Listed are 6 crystals of space group P-4m2 that contain cobalt and their formation energy, net spin moment per atom and lattice parameter a. The calculations used r2SCAN and were carried out in VASP. The mean atomic mass is taken from the formula of each crystal. It is not a result of the calculations.

```
crystal      formation energy (eV/atom)  net moment per atom (μB)   a (Å)  mean atomic mass (u)
Fe3Co3Pt2                        -0.184                     1.910  3.6454                    92
Mg2Co3Pt3C2                      -0.102                     0.498  4.0026                    83
MnFeCo3Ni3                       -0.093                     1.751  3.5064                    58
TiV3Co8                          -0.058                     1.250  4.6597                    56
Fe4Co2SiGe                       -0.220                     1.385  3.9790                    55
Mg2Fe3Co3C2                       0.075                     1.035  3.8386                    42
```

The lattice parameter a ranges from 3.5064 Å for MnFeCo3Ni3 to 4.6597 Å for TiV3Co8. The lattice parameter a mostly runs against the net spin moment per atom. A larger net spin moment per atom usually comes with a smaller lattice parameter a. Compare Fe3Co3Pt2 with MnFeCo3Ni3. With 1.910 μB against 1.751 μB, Fe3Co3Pt2 has the larger net spin moment per atom. Its lattice parameter a, however, is larger, at 3.6454 Å against 3.5064 Å.